# Point defects in crystals that contain zinc: calculated change in volume per atom, distance to the site's neighbours and substitution energy

For 15 point defects in crystals that contain zinc we calculated the change in volume per atom, distance to the site's neighbours and substitution energy with MACE-MPA-0, using MACE, and the results are collected in the table below.

```
crystal    crystal structure                                                               defect  change in volume (%)  mean distance to neighbours (Å)  substitution energy (eV)
MgZn5O6                   Cm                                           Li-doped, cell of 36 atoms                 -0.75                            2.016                    -0.505
Cu2ZnSnS4             Pmn2_1                                           Ga-doped, cell of 32 atoms                  0.07                            2.344                     0.164
ZnSiAs2                I-42d                                           Cd-doped, cell of 32 atoms                  1.42                            2.632                     0.414
MgZn6Te7                 R3m                                           Ga-doped, cell of 42 atoms                 -0.04                            2.722                     0.668
ZnAl2O4                 Cmcm                                           In-doped, cell of 42 atoms                  1.35                            2.220                     0.728
ZnGeAs2                I-42d                                           Pb-doped, cell of 40 atoms                  1.73                            2.702                     0.832
ZnCdSeS                 P3m1                                           Cu-doped, cell of 36 atoms                  0.14                            2.440                     1.357
Zn7CdS8                 P3m1                                           Ag-doped, cell of 64 atoms                 -0.10                            2.498                     1.361
MgZnCd4S6               P3m1                                           Ag-doped, cell of 48 atoms                  0.03                            2.544                     1.442
ZnPtSn2                P-3m1                                           Fe-doped, cell of 36 atoms                 -0.86                            2.638                     1.636
CdZnS2                 P-4m2  Au-doped, −1.5% biaxial strain in the (001) plane, cell of 32 atoms                  0.03                            2.517                     1.662
Zn4SiSnO8              F-43m                                            N-doped, cell of 56 atoms                 -0.27                            1.733                     4.021
ZnTe             zinc blende                                           Re-doped, cell of 32 atoms                 -0.44                            2.616                     4.046
Mg3Zn2O5                R-3m                                           In-doped, cell of 40 atoms                  2.61                            2.198                     4.173
ZnGa2O4               spinel                                            P-doped, cell of 28 atoms                  4.09                            2.237                     5.520
```

At one end of the range sits P-doped ZnGa2O4, whose substitution energy is 5.520 eV, and at the other end sits Li-doped MgZn5O6, with -0.505 eV. We see no clear connection between the distance to the site's neighbours and the substitution energy among these crystals. In-doped ZnAl2O4 and In-doped Mg3Zn2O5 differ little in distance to the site's neighbours, at 2.220 Å and 2.198 Å, but clearly in substitution energy, at 0.728 eV and 4.173 eV. The defect energies refer to neutral defects, with atoms exchanged with the pure elements.